**Band gaps for a set of crystals of the CdI2 type**

The following 8 crystals of the CdI2 type were calculated with rSCAN in GPAW 26.7.0, and the table gives their band gaps. Structures were taken from a prior relaxation with PBE+D3(BJ). The mean atomic mass requires no calculation beyond the formula of each crystal.

| crystal | mean atomic mass (u) | band gap (eV) |
|---|---|---|
| BeCl2 | 27 | 6.40 |
| VCl2 | 41 | 2.16 |
| NbS2 | 52 | 0.00 |
| VBr2 | 70 | 2.05 |
| HfS2 | 81 | 1.15 |
| VI2 | 102 | 1.88 |
| PtSe2 | 118 | 0.00 |
| HfTe2 | 145 | 0.00 |

The band gap decreases steadily along the series VCl2 2.16 eV, VBr2 2.05 eV, VI2 1.88 eV. The mean atomic mass and the band gap broadly move in opposite directions: a higher mean atomic mass usually comes with a smaller band gap. The tendency does not hold for VI2 compared with NbS2. With a higher mean atomic mass (102 u, against 52 u for NbS2), VI2 has a larger band gap, 1.88 eV against 0.00 eV.